Results for lithium-doped crystals: density of states near the Fermi level, substitution energy and distance to the site's neighbours

Below are density of states near the Fermi level, substitution energy and distance to the site's neighbours for 8 lithium-doped crystals. All numbers come from our own PBEsol calculations in Quantum ESPRESSO 7.5.

<table>
<tr><th>crystal</th><th>crystal structure</th><th>defect</th><th>DOS within 0.4 eV of the Fermi level (states/eV per atom)</th><th>substitution energy (eV)</th><th>mean distance to neighbours (Å)</th></tr>
<tr><td>In2Au</td><td>antifluorite</td><td>Li-doped, cell of 24 atoms</td><td>0.33</td><td>0.6</td><td>2.7728</td></tr>
<tr><td>MgCuSn</td><td>half-Heusler</td><td>Li-doped, cell of 24 atoms</td><td>0.34</td><td>0.2</td><td>2.6544</td></tr>
<tr><td>SrCu2As2</td><td>I4/mmm</td><td>Li-doped, cell of 25 atoms</td><td>0.35</td><td>-0.9</td><td>2.5112</td></tr>
<tr><td>MgPd5P</td><td>P4/mmm</td><td>Li-doped, cell of 28 atoms</td><td>0.38</td><td>1.3</td><td>2.7736</td></tr>
<tr><td>CdO</td><td>rock salt</td><td>Li-doped, cell of 32 atoms</td><td>0.40</td><td>-0.2</td><td>2.3339</td></tr>
<tr><td>Al4CuRh</td><td>I422</td><td>Li-doped, cell of 24 atoms</td><td>0.41</td><td>0.6</td><td>2.5768</td></tr>
<tr><td>YAlPd</td><td>P-62m</td><td>Li-doped, cell of 27 atoms</td><td>0.68</td><td>2.1</td><td>2.9308</td></tr>
<tr><td>Ti4Cu2O</td><td>F-43m</td><td>Li-doped, cell of 28 atoms</td><td>1.02</td><td>0.8</td><td>2.4487</td></tr>
</table>

The distance to the site's neighbours spans from 2.3339 Å for Li-doped CdO to 2.9308 Å for Li-doped YAlPd. The table shows the distance to the site's neighbours mostly following the substitution energy: higher substitution energy, larger distance to the site's neighbours. Li-doped Ti4Cu2O and Li-doped MgCuSn do not fit the tendency. With the higher substitution energy (0.8 eV against 0.2 eV), Li-doped Ti4Cu2O still has the smaller distance to the site's neighbours (2.4487 Å against 2.6544 Å).

All defects here are neutral. Their energies assume that atoms are exchanged with the pure elements.